Crystals that contain silicon compared by volume per atom and Young's modulus

This table covers 14 crystals that contain silicon. Its columns give the volume per atom and Young's modulus, computed with PET-OMat-S using UPET.

| crystal | volume per atom (Å³) | Young's modulus (GPa) |
|---|---|---|
| NiPtSi (P6_3/mmc) | 12.8 | 134.57 |
| NbSi2 (P6_422) | 14.8 | 297.21 |
| ZrTiSi2 (Pmn2_1) | 16.4 | 217.77 |
| Pt2WSi3 (Pmc2_1) | 15.1 | 229.58 |
| Si4Ge3C (P-43m) | 18.4 | 127.86 |
| Si3Pb2 (C2/m) | 27.7 | 63.30 |
| CoRu3Si3Ge (Pm) | 13.6 | 241.25 |
| NiPd3PtSi5 (P4mm) | 13.8 | 31.18 |
| CoPdSiGe (P2_1) | 13.8 | 121.57 |
| Co2NiPtSi8 (I4/mmm) | 13.7 | 133.50 |
| NiRu3Si4 (R3) | 12.7 | 221.72 |
| FeMoSi2 (P2_1) | 12.9 | 242.64 |
| PtIrSi (half-Heusler) | 15.3 | 225.51 |
| ZnNi2Si (Heusler) | 11.5 | 117.09 |

In the table, Si3Pb2 has the largest volume per atom. That value is 27.7 Å³. At the other end sits ZnNi2Si, with 11.5 Å³. For these crystals, the volume per atom and the Young's modulus show no clear link. CoRu3Si3Ge and Co2NiPtSi8 almost match in volume per atom: 13.6 Å³ against 13.7 Å³. In Young's modulus they differ clearly: 241.25 GPa against 133.50 GPa.